In the table that follows, 12 crystals that contain tellurium are listed together with their band gap and formation energy, as calculated with r2SCAN in VASP.

| crystal | structure | band gap (eV) | formation energy (eV/atom) |
|---|---|---|---|
| Mg3Cd2Te3Se2 | Cm | 1.88 | -0.9680 |
| CaMg3Te8 | R-3 | 1.58 | -0.8274 |
| Cd6TeSe3S2 | P3m1 | 0.34 | -0.7128 |
| HgPbTeSe | P3m1 | 0.24 | -0.2469 |
| Ge3SnTe2Se2 | C2/m | 0.23 | -0.1153 |
| PtPb3Te2Se2 | Pm | 0.18 | -0.4190 |
| GeAs2Te2S2 | Cm | 0.18 | 0.0009 |
| Hg6TeSe3S2 | P3m1 | 0.00 | -0.1954 |
| Zn3Pb3TeS5 | P3m1 | 0.00 | -0.5705 |
| SrTiTe3 | P6_3/mmc | 0.00 | -1.1044 |
| TiSn3Te3SeS4 | Cm | 0.00 | -0.5220 |
| ScGeSbTe2Se2 | I-4m2 | 0.00 | -0.5786 |

At one end of the range lies GeAs2Te2S2, with a formation energy of 0.0009 eV/atom, and at the other end lies SrTiTe3, with a formation energy of -1.1044 eV/atom. Within this set of crystals, the formation energy shows no evident dependence on the band gap. The mean formation energy is -0.2310 eV/atom among the 3 crystals that contain germanium and -0.6185 eV/atom among the remaining ones.